The table lists the surface energy and mean nearest-neighbour distance of 11 films with (11-20) faces that contain sulfur, calculated with MACE-MPA-0 in MACE 0.3.16.

```
crystal            crystal structure    film  surface energy (J/m²)  mean nearest-neighbour distance (Å)
Sc3S2(11-20)                    R-3m   5.3 Å                  0.950                                2.487
Mg3HgSe2S2(11-20)               P3m1   8.3 Å                  0.361                                2.475
Mg5TeS4(11-20)                  R-3m   5.7 Å                  0.699                                2.581
Cd5Se2S3(11-20)                  R3m   4.3 Å                  0.225                                2.522
BaS(11-20)                 NiAs type  10.9 Å                  0.579                                3.119
SnPbTeS(11-20)                   R3m  11.0 Å                  0.253                                2.796
MgBeHgS3(11-20)                 P3m1   3.9 Å                  0.178                                2.227
BaNa2S2(11-20)                 P-3m1   6.8 Å                  0.528                                2.852
ScCuS2(11-20)                   P3m1   9.3 Å                  0.614                                2.332
Mg2SeS(11-20)                   R-3m   9.4 Å                  0.685                                2.567
CeTiS2(11-20)                   R-3m   3.7 Å                  0.818                                2.523
```

The surface energy does not follow the mean nearest-neighbour distance in any clear way here. Of the crystals listed, Sc3S2(11-20) has the highest surface energy (0.950 J/m²) and MgBeHgS3(11-20) the lowest (0.178 J/m²).